I calculated the maximum zone-centre phonon frequency without LO shift and mean nearest-neighbour distance of 7 crystals that contain sulfur with PBE+D4, using VASP 6.6.1, and collect the results in the table below.

| crystal | structure | max. phonon at Γ, no LO shift (cm⁻¹) | mean nearest-neighbour distance (Å) |
|---|---|---|---|
| HgS | zinc blende | 167 | 2.57 |
| Cd2TeS | P3m1 | 256 | 2.61 |
| In2SeS | P-6m2 | 273 | 2.60 |
| CdZnS2 | P3m1 | 325 | 2.38 |
| Al5CuS8 | F-43m | 463 | 2.29 |
| Al5AuS8 | F-43m | 482 | 2.34 |
| Al2SeS | P-6m2 | 484 | 2.38 |

Crystals with a larger mean nearest-neighbour distance tend to have a lower maximum zone-centre phonon frequency without LO shift, although the trend is not strict. The trend breaks down for Al2SeS relative to Al5CuS8. Its mean nearest-neighbour distance is larger, at 2.38 Å against 2.29 Å, but its maximum zone-centre phonon frequency without LO shift is higher, at 484 cm⁻¹ against 463 cm⁻¹. At 2.61 Å, the mean nearest-neighbour distance of Cd2TeS is the largest in the table. The smallest mean nearest-neighbour distance, 2.29 Å, belongs to Al5CuS8.